# Results for crystals of space group P-62m that contain silicon: lattice parameter c and density of states near the Fermi level

Listed below are the lattice parameter c and density of states near the Fermi level of 8 crystals of space group P-62m that contain silicon, as calculated with PBEsol using the unnamed plane-wave code.

```
crystal	c (Å)	DOS within 0.2 eV of the Fermi level (states/eV per atom)
ScCuSi	3.91	0.20
Pt2Si	3.55	0.20
Ni2Si	2.74	0.34
TaMoSi	3.29	0.35
HfRuSi	3.65	0.42
HfOsSi	3.70	0.43
Si	2.72	0.45
TiCoSi	3.68	0.72
```

For the crystals in the table, the lattice parameter c gives no clear indication of the density of states near the Fermi level.